### Point defects in crystals that contain zinc and their maximum gap near the Fermi level and maximum atomic spin moment

Listed below are 7 point defects in crystals that contain zinc together with their maximum gap near the Fermi level and maximum atomic spin moment. These values were obtained from calculations with TASK performed in VASP. These calculations were performed on structures relaxed in advance with r2SCAN.

| crystal | crystal structure | defect | max. gap near the Fermi level (eV) | max. spin moment of an atom (μB) |
|---|---|---|---|---|
| ZnSnP2 | I-42d | Nb-doped, cell of 32 atoms | 0.32 | 0.74 |
| ZnAg2SiTe4 | I-4 | Bi-doped, cell of 40 atoms | 1.29 | 0.12 |
| ZnMoO4 | P2/c | Ag-doped, cell of 24 atoms | 1.53 | 0.47 |
| ZnTe | wurtzite | Bi-doped, cell of 36 atoms | 1.57 | 0.36 |
| ZnS | P6_3mc | Co-doped, cell of 32 atoms | 1.58 | 2.50 |
| ZnN6 | C2 | Ag interstitial, cell of 29 atoms | 1.85 | 0.19 |
| MgZnAl2Ga2O8 | Imm2 | Mg-on-Ga antisite, cell of 28 atoms | 5.66 | 0.15 |

Among these crystals, Nb-doped ZnSnP2 had the smallest maximum gap near the Fermi level (0.32 eV) and the Mg-on-Ga antisite in MgZnAl2Ga2O8 the largest (5.66 eV). Ordering the crystals by maximum atomic spin moment did not bring their maximum gap near the Fermi level into any evident pattern.